Calculated values (r2SCAN, the unnamed code) of the minimum direct gap and volume per atom for 14 crystals that contain magnesium follow. The mean atomic mass column follows directly from each formula.

```
crystal	structure	mean atomic mass (u)	minimum direct gap (eV)	volume per atom (Å³)
MgAl2O4	spinel	20	6.2	9.4
Mg2ZnSi3N6	Cm	24	1.8	10.7
MgGa2SiN4	I-42m	31	3.5	10.9
MgCl2	Pnnm	32	5.7	21.7
YMgScO4	Aem2	32	4.2	11.8
Mg3Si2GeP6	C2	32	0.9	21.2
MgZn7O8	Amm2	38	1.4	11.8
MgZnS2	P4/mmm	38	1.4	16.9
Mg3Zn3Se2S4	P3m1	46	2.3	22.2
MgCd2O3	P3m1	50	0.7	14.7
MgGeSe3	R-3	67	0.4	22.5
MgTe	R3m	76	3.1	33.8
MgPb2S3	P-3m1	89	1.3	23.6
MgCu2GeTe4	I-42m	92	0.4	28.4
```

Where the minimum direct gap is larger, the mean atomic mass is mostly lower. MgTe and Mg3Si2GeP6 do not fit. The minimum direct gap is larger for MgTe (3.1 eV against 0.9 eV), while the mean atomic mass of MgTe is higher (76 u against 32 u). The trend fails for MgCl2 and Mg2ZnSi3N6 as well: although MgCl2 has the larger minimum direct gap of the two (5.7 eV, compared with 1.8 eV for Mg2ZnSi3N6), its mean atomic mass of 32 u is higher than the 24 u of Mg2ZnSi3N6. Mean minimum direct gap: 0.6 eV for the 3 crystals that contain germanium, 2.9 eV for the rest.